The following table holds calculated degree of spin polarisation near the Fermi level, Fermi velocity, density and volume per atom for 8 crystals of three elements. VASP 6.6.1 was used with PBEsol for all of them.

| crystal | degree of spin polarisation (%) | mean Fermi velocity (×10⁵ m/s) | density (g/cm³) | volume per atom (Å³) |
|---|---|---|---|---|
| FePd2Ir (Heusler) | 0 | 2.4 | 13.588 | 14.08 |
| Co2RhIr (Cm) | 4 | 3.1 | 14.196 | 12.08 |
| PtReSb (half-Heusler) | 7 | 2.7 | 14.315 | 19.45 |
| CrCoTe2 (P-3m1) | 8 | 2.9 | 7.945 | 19.13 |
| InCuO2 (P-6m2) | 42 | 2.5 | 6.622 | 13.19 |
| CoNi2Rh (Heusler) | 56 | 1.8 | 10.096 | 11.48 |
| TmNiSb (half-Heusler) | 89 | 0.6 | 9.453 | 20.46 |
| NaVS2 (P-3m1) | 98 | 0.9 | 3.260 | 17.58 |

Compare the degree of spin polarisation near the Fermi level with the Fermi velocity. Where the degree of spin polarisation near the Fermi level is higher, the Fermi velocity tends to be lower. Not every pair follows the trend. For CrCoTe2, the degree of spin polarisation near the Fermi level is 8 % and the Fermi velocity is 2.9 ×10⁵ m/s. For FePd2Ir, they are 0 % and 2.4 ×10⁵ m/s. So CrCoTe2 has the higher degree of spin polarisation near the Fermi level but the higher Fermi velocity. NaVS2 has the highest degree of spin polarisation near the Fermi level, with 98 %. FePd2Ir has the lowest, with 0 %.